For 13 crystals of three elements, the volume per atom and density were calculated with CHGNet 0.3.0, using the chgnet package, and are collected in the following table. The mean atomic mass is listed for reference. It follows from the formula and is not a result of the calculations.

```
crystal       structure  volume per atom (Å³)  mean atomic mass (u)  density (g/cm³)
Mg4Zn3O7            R3m                  9.86                  29.0            4.877
TiVO4             I-4m2                 11.65                  27.1            3.868
Mg5CoO6            P3m1                 12.30                  23.0            3.109
Ta3SiC4           P-43m                 13.32                  77.4            9.647
Cr3Mo3Si2           R32                 13.38                  62.5            7.759
SrZrO3             Amm2                 14.89                  45.4            5.059
In2FeF4          I4/mmm                 17.28                  51.6            4.963
SnPb2O4        P4_2/mbc                 18.41                  85.3            7.693
NbWO5              I4mm                 18.92                  51.0            4.472
TaVSe4             Cmmm                 22.91                  91.3            6.617
YPtSb      half-Heusler                 24.20                 135.2            9.282
Si2GeSn           P-4m2                 24.83                  61.9            4.137
Sr3BiAs           Pm-3m                 39.56                 109.4            4.590
```

The density is highest for Ta3SiC4 (9.647 g/cm³) and lowest for Mg5CoO6 (3.109 g/cm³). The density and the mean atomic mass broadly rise together: the crystals with a higher density mostly have a higher mean atomic mass.

Against this tendency, Cr3Mo3Si2 has a higher density than Sr3BiAs (7.759 g/cm³ against 4.590 g/cm³) and still a lower mean atomic mass (62.5 u against 109.4 u). That Sr3BiAs is less dense than Cr3Mo3Si2, despite its heavier atoms, follows from the room they take up: 39.56 Å³ per atom, compared with 13.38 Å³. Density equals mean atomic mass divided by volume per atom, and the difference in volume is the larger effect here. The 6 crystals that contain oxygen have a mean density of 4.846 g/cm³, and the others one of 6.714 g/cm³.